### The effective electron mass, lattice parameter a and effective hole mass of crystals of space group P3m1

We calculated the effective electron mass, lattice parameter a and effective hole mass of 11 crystals of space group P3m1. The calculations used SCAN and were run in GPAW. The mean atomic mass is not a result of the calculations. It follows from the formula.

```
crystal     electron mass (mₑ)  a (Å)  mean atomic mass (u)  hole mass (mₑ)
AlBN2                     0.49  2.855                  16.5            0.78
GaBN2                     0.35  2.906                  27.1            0.66
GaAlN2                    0.24  3.158                  31.2            0.68
Al3AsP2                   0.32  3.916                  36.3            0.33
InBN2                     0.20  3.052                  38.4            0.42
GaInN2                    0.08  3.367                  53.1            0.23
Al2SbAs                   0.13  4.168                  62.7            0.25
Zn2Cd2SeS3                0.15  4.004                  66.3            0.39
Zn2TeS                    0.17  4.045                  72.6            0.28
Zn2TeSe                   0.12  4.136                  84.3            0.26
Cd2TeS                    0.10  4.368                  96.1            0.22
```

The largest effective electron mass belongs to AlBN2, at 0.49 mₑ. The smallest belongs to GaInN2, at 0.08 mₑ. In general, a larger effective hole mass goes with a larger effective electron mass. An exception to the trend: InBN2 has a larger effective hole mass than Al3AsP2 (0.42 mₑ against 0.33 mₑ), but a smaller effective electron mass (0.20 mₑ against 0.32 mₑ).